For 15 films with (100) faces, the ionisation energy, band gap and electron affinity were calculated with LDA in GPAW. The values are collected in the following table. The crystal structures used in these calculations had previously been relaxed with r2SCAN.

```json
[
  {"crystal": "SiO2(100)", "crystal structure": "C222_1", "film": "13.0 Å", "ionisation energy (eV)": 6.773, "band gap (eV)": 2.1, "electron affinity (eV)": 4.6},
  {"crystal": "GaAlAs2(100)", "crystal structure": "Pmn2_1", "film": "8.0 Å", "ionisation energy (eV)": 5.381, "band gap (eV)": 1.1, "electron affinity (eV)": 4.3},
  {"crystal": "GeSnO4(100)", "crystal structure": "P-42_1m", "film": "4.6 Å", "ionisation energy (eV)": 8.503, "band gap (eV)": 2.4, "electron affinity (eV)": 6.1},
  {"crystal": "Pb2SeS(100)", "crystal structure": "P4/nmm", "film": "8.6 Å", "ionisation energy (eV)": 4.792, "band gap (eV)": 1.0, "electron affinity (eV)": 3.8},
  {"crystal": "GeO2(100)", "crystal structure": "rutile", "film": "8.9 Å", "ionisation energy (eV)": 8.646, "band gap (eV)": 2.2, "electron affinity (eV)": 6.5},
  {"crystal": "SiGe2(100)", "crystal structure": "C2/m", "film": "5.9 Å, H-capped", "ionisation energy (eV)": 4.569, "band gap (eV)": 1.5, "electron affinity (eV)": 3.0},
  {"crystal": "AlIn2As3(100)", "crystal structure": "I-4m2", "film": "6.3 Å", "ionisation energy (eV)": 5.208, "band gap (eV)": 0.3, "electron affinity (eV)": 4.9},
  {"crystal": "Ga5As4P(100)", "crystal structure": "Imm2", "film": "6.0 Å", "ionisation energy (eV)": 5.324, "band gap (eV)": 0.3, "electron affinity (eV)": 5.0},
  {"crystal": "AlGa2P3(100)", "crystal structure": "C2", "film": "17.3 Å", "ionisation energy (eV)": 5.591, "band gap (eV)": 1.1, "electron affinity (eV)": 4.5},
  {"crystal": "Si2Sn(100)", "crystal structure": "I-4m2", "film": "8.2 Å, H-capped", "ionisation energy (eV)": 4.597, "band gap (eV)": 0.7, "electron affinity (eV)": 3.9},
  {"crystal": "Ga3Sb2As(100)", "crystal structure": "I-4m2", "film": "4.2 Å", "ionisation energy (eV)": 5.024, "band gap (eV)": 0.7, "electron affinity (eV)": 4.3},
  {"crystal": "CuBiSeO(100)", "crystal structure": "P4/nmm", "film": "3.9 Å", "ionisation energy (eV)": 4.121, "band gap (eV)": 0.3, "electron affinity (eV)": 3.8},
  {"crystal": "InI(100)", "crystal structure": "Cmcm", "film": "4.7 Å", "ionisation energy (eV)": 5.533, "band gap (eV)": 2.1, "electron affinity (eV)": 3.4},
  {"crystal": "InCl(100)", "crystal structure": "Cmcm", "film": "8.6 Å", "ionisation energy (eV)": 5.494, "band gap (eV)": 1.7, "electron affinity (eV)": 3.8},
  {"crystal": "LiC(100)", "crystal structure": "Immm", "film": "9.1 Å", "ionisation energy (eV)": 6.194, "band gap (eV)": 3.2, "electron affinity (eV)": 3.0}
]
```

In general, a higher ionisation energy goes with a larger band gap, although the trend is not strict. The comparison of Ga5As4P(100) with SiGe2(100) departs from the trend: the ionisation energy is 5.324 eV for Ga5As4P(100) and 4.569 eV for SiGe2(100), but the band gap is 0.3 eV and 1.5 eV, so Ga5As4P(100) has the smaller value. AlIn2As3(100) and Si2Sn(100) form a further exception: the higher ionisation energy belongs to AlIn2As3(100) (5.208 eV compared with 4.597 eV), yet its band gap is smaller (0.3 eV compared with 0.7 eV).